The table below lists the mean nearest-neighbour distance, minimum direct gap and density of 7 crystals that contain aluminium, all calculated with vdW-DF2 in SIESTA 5.4.2.

| crystal | structure | mean nearest-neighbour distance (Å) | minimum direct gap (eV) | density (g/cm³) |
|---|---|---|---|---|
| Al2O3 | C2/m | 1.830 | 4.610 | 3.34 |
| ScAlO3 | R3m | 1.959 | 4.170 | 3.59 |
| ScAlN2 | P3m1 | 1.986 | 3.077 | 3.15 |
| GaAlN2 | P3m1 | 1.956 | 2.366 | 4.35 |
| AlInO3 | R3m | 1.993 | 1.885 | 5.29 |
| Sc2AlN3 | Immm | 2.179 | 1.791 | 3.94 |
| Sc3Al2N5 | I4/mmm | 2.162 | 0.526 | 3.89 |

The minimum direct gap and the mean nearest-neighbour distance broadly move in opposite directions: a larger minimum direct gap usually comes with a smaller mean nearest-neighbour distance. A counterexample is ScAlO3, whose minimum direct gap (4.170 eV) is larger than that of GaAlN2 (2.366 eV) but whose mean nearest-neighbour distance (1.959 Å) is larger than the value for GaAlN2 (1.956 Å). Al2O3 stands out with the largest minimum direct gap, 4.610 eV, whereas the smallest value, 0.526 eV, is found for Sc3Al2N5.